**Comparison of work function and density of states near the Fermi level across films that contain niobium**

Each row gives the calculated work function and density of states near the Fermi level for one of 14 films that contain niobium. The calculations used PBEsol, run in SIESTA. Relaxation of the structures was done separately, with r2SCAN, before the present calculations.

| crystal | crystal structure | film | work function (eV) | DOS within 0.2 eV of the Fermi level (states/eV per atom) |
|---|---|---|---|---|
| NbWSi2Ge2(100) | C2/m | 12.2 Å | 4.18 | 0.55 |
| Nb2Mo3(110) | I4/mmm | 6.7 Å | 4.33 | 1.12 |
| NbB2(10-11) | P6/mmm | 16.6 Å | 4.35 | 0.28 |
| NbPt8(001) | I4/mmm | 3.9 Å | 5.40 | 1.05 |
| TiNbSi2Ge2(100) | C2 | 8.5 Å | 4.15 | 0.53 |
| NbCrO4(100) | I-4m2 | 5.8 Å | 4.62 | 0.27 |
| TiNb2N3(010) | Cmcm | 15.3 Å | 3.25 | 0.42 |
| TiNb2Mo3(110) | P4/mmm | 4.5 Å | 4.23 | 1.50 |
| NbVC(11-20) | P3m1 | 6.0 Å | 2.96 | 0.96 |
| TaNb4Mo5(110) | P4/mmm | 6.8 Å | 4.28 | 1.19 |
| Nb2CN(100) | Imm2 | 6.0 Å | 3.72 | 0.61 |
| TaNb2CN2(110) | I4mm | 8.8 Å | 3.23 | 0.41 |
| NbNi3(100) | Pmmn | 6.3 Å | 4.60 | 0.49 |
| Ti2NbN3(001) | I4/mmm | 6.4 Å | 3.08 | 0.33 |

No crystal in the table exceeds the work function of NbPt8(001), which is 5.40 eV. None falls below that of NbVC(11-20), which is 2.96 eV. The density of states near the Fermi level and the work function show no evident connection here.